### Crystals of space group Fm-3m that contain oxygen: calculated maximum zone-centre phonon frequency without LO shift, elastic constant C11 and lattice parameter a

This table records the calculated maximum zone-centre phonon frequency without LO shift, elastic constant C11 and lattice parameter a for 17 crystals of space group Fm-3m that contain oxygen. All calculations were done with PET-OMAD-S in UPET.

| crystal | max. phonon at Γ, no LO shift (cm⁻¹) | C11 (GPa) | a (Å) |
|---|---|---|---|
| Ba2YTaO6 | 806 | 291.5 | 8.4195 |
| Ba2YBiO6 | 695 | 244.5 | 8.5698 |
| LiW2O6 | 994 | 563.8 | 7.6659 |
| AgW2O6 | 964 | 537.7 | 7.7003 |
| Ba2ZnTeO6 | 663 | 182.4 | 8.1803 |
| Sr6TiO8 | 574 | 184.3 | 9.9547 |
| Rb2NbBiO6 | 767 | 298.7 | 8.2422 |
| K2TaVO6 | 865 | 375.5 | 7.7588 |
| CuW2O6 | 991 | 545.4 | 7.6643 |
| Ba2ZrTiO6 | 764 | 296.8 | 8.1493 |
| Ba2ZnWO6 | 803 | 184.2 | 8.0971 |
| Ba2YNbO6 | 788 | 282.3 | 8.4169 |
| Sr6HfO8 | 567 | 177.0 | 10.0617 |
| Ba2TiNbO6 | 726 | 312.7 | 8.0591 |
| Sr6SnO8 | 470 | 166.8 | 10.0745 |
| WMoO6 | 1001 | 580.5 | 7.5987 |
| RbW2O6 | 912 | 514.9 | 7.7692 |

The elastic constant C11 ranged from 166.8 GPa for Sr6SnO8 to 580.5 GPa for WMoO6, so these two crystals had the lowest and the highest elastic constant C11 in the set. The elastic constant C11 and the maximum zone-centre phonon frequency without LO shift mostly rose together: crystals with a higher elastic constant C11 generally showed a higher maximum zone-centre phonon frequency without LO shift. The tendency did not hold for Ba2TiNbO6 and Ba2ZnWO6. Although the elastic constant C11 of Ba2TiNbO6 was higher (312.7 GPa, compared with 184.2 GPa), its maximum zone-centre phonon frequency without LO shift came out lower (726 cm⁻¹, compared with 803 cm⁻¹). Another exception was found for Rb2NbBiO6 and Ba2YTaO6. Although the elastic constant C11 of Rb2NbBiO6 was higher (298.7 GPa, compared with 291.5 GPa for Ba2YTaO6), its maximum zone-centre phonon frequency without LO shift of 767 cm⁻¹ was lower than the 806 cm⁻¹ of Ba2YTaO6. For Sr6TiO8 and Ba2ZnWO6, the elastic constant C11 was almost the same (184.3 GPa and 184.2 GPa), while the maximum zone-centre phonon frequency without LO shift was clearly different (574 cm⁻¹ and 803 cm⁻¹). The 6 crystals that contain tungsten had a mean elastic constant C11 of 487.8 GPa, against 255.7 GPa for the remaining crystals.